Listed below are the calculated shear modulus and heat capacity at 300 K of 14 crystals of space group P-43m. All values come from PET-OMAD-S calculations carried out in UPET 0.3.1.

```
crystal,shear modulus (GPa),isobaric heat capacity at 300 K (J/(K·mol of atoms))
GeC7,300,10.3
Be4TeS3,53,19.2
Al3GaP4,43,21.1
Li4Zn4AsP3,50,22.4
Zn3CdS4,29,22.8
Ga4As3P,39,23.1
MgZn3Se4,23,23.6
Mg3ZnTe4,13,23.7
Ta3NbRu4Sb4,59,23.7
Zn3CdSe4,25,23.9
Zn3CdTe4,22,24.3
ZnCd3Te4,16,24.5
Cu4IBr3,13,24.5
Na5Li3Te4,9,24.6
```

The heat capacity at 300 K is highest for Na5Li3Te4, at 24.6 J/(K·mol of atoms), and lowest for GeC7, at 10.3 J/(K·mol of atoms). The table shows a tendency for the heat capacity at 300 K to be lower in crystals whose shear modulus is higher. One exception concerns Ta3NbRu4Sb4 and Zn3CdS4. The shear modulus is higher for Ta3NbRu4Sb4 (59 GPa) than for Zn3CdS4 (29 GPa), while the heat capacity at 300 K of Ta3NbRu4Sb4, at 23.7 J/(K·mol of atoms), is higher than that of Zn3CdS4, at 22.8 J/(K·mol of atoms). The series Zn3CdS4 22.8 J/(K·mol of atoms), Zn3CdSe4 23.9 J/(K·mol of atoms), Zn3CdTe4 24.3 J/(K·mol of atoms) exchanges one element for the next heavier member of its group. At each step, the heat capacity at 300 K becomes larger.